Using the unnamed code with r2SCAN+SOC, the band gap, effective hole mass and effective electron mass were calculated for 9 crystals of four elements, and the results are collected below. All calculations start from geometries previously relaxed with r2SCAN. Unlike the other columns, the mean atomic mass is determined by the formula alone.

| crystal | structure | band gap (eV) | hole mass (mₑ) | electron mass (mₑ) | mean atomic mass (u) |
|---|---|---|---|---|---|
| Cs3K2AgSb2 | R-3m | 1.372 | 1.10 | 0.21 | 104 |
| CdAg2SiS4 | I-42m | 1.404 | 0.98 | 0.21 | 61 |
| Lu2YAlN4 | R3m | 0.562 | 0.40 | 0.24 | 65 |
| CuSiAsS | R3m | 0.381 | 0.38 | 0.25 | 50 |
| Si14Ge4SnC | P1 | 0.513 | 0.22 | 0.28 | 41 |
| YSc2AlN4 | R3m | 0.591 | 0.42 | 0.30 | 33 |
| YSc2AlN4 | I4/mmm | 0.747 | 0.44 | 0.30 | 33 |
| YSc2GaN4 | I4/mmm | 0.880 | 0.47 | 0.34 | 38 |
| BaTiAg2S4 | I222 | 0.584 | 0.35 | 0.72 | 66 |

Band gap and effective hole mass broadly go together in this set, with a larger band gap usually matched by a larger effective hole mass. The tendency does not hold for CdAg2SiS4 compared with Cs3K2AgSb2. Although the band gap of CdAg2SiS4 is larger, 1.404 eV as opposed to 1.372 eV, its effective hole mass of 0.98 mₑ is smaller than the 1.10 mₑ of Cs3K2AgSb2. The largest effective hole mass in the table belongs to Cs3K2AgSb2 (1.10 mₑ). The smallest belongs to Si14Ge4SnC (0.22 mₑ). For the 3 crystals that contain silver, the effective hole mass averages 0.81 mₑ. The remaining crystals average 0.39 mₑ.